The table below lists the mean nearest-neighbour distance and density of 8 crystals of space group Pmm2, all calculated with r2SCAN+SOC in the unnamed plane-wave code.

| crystal | mean nearest-neighbour distance (Å) | density (g/cm³) |
|---|---|---|
| Si5Sn3 | 2.48 | 4.100 |
| WMoSiN | 2.26 | 10.469 |
| ZrNb3N4 | 2.21 | 8.059 |
| TiTa2NbN4 | 2.20 | 11.008 |
| TiNb3N4 | 2.18 | 7.657 |
| TiNbN2 | 2.18 | 6.807 |
| Ta2NbVN4 | 2.17 | 11.341 |
| Nb3VN4 | 2.15 | 7.883 |

Si5Sn3 has the largest mean nearest-neighbour distance in the table at 2.48 Å, while Nb3VN4 has the smallest at 2.15 Å. In this table the density and the mean nearest-neighbour distance show no clear relation to each other.